Here are the calculated elastic constants C13 for 11 crystals that contain sodium, obtained with PBEsol in VASP. The mean atomic masses are taken from the formulas and were not calculated.

```
crystal             C13 (GPa)  mean atomic mass (u)
NaC (I4_1/acd)           17.1                    18
Na2HCl (R-3m)            13.2                    21
NaTiO2 (R-3m)            60.4                    26
NaMgP (P4/nmm)           23.3                    26
NaTi2BiO6 (P4/mmm)      135.3                    42
BaNaZr2O6 (P4/mmm)       68.0                    44
NaReO4 (I4_1/amd)        30.6                    46
NaLiLu2O4 (I-4m2)        75.1                    55
Na3Ag3I2O2 (P-4m2)       38.6                    68
NaAgBr2 (P4/mmm)         22.6                    73
NaMgBi (P4/nmm)          13.6                    85
```

Of the crystals in the table, NaTi2BiO6 has the highest elastic constant C13, 135.3 GPa, and Na2HCl the lowest elastic constant C13, 13.2 GPa. In this table the mean atomic mass and the elastic constant C13 show no clear relation. For the 6 crystals that contain oxygen, the elastic constant C13 averages 68.0 GPa. The remaining crystals average 18.0 GPa.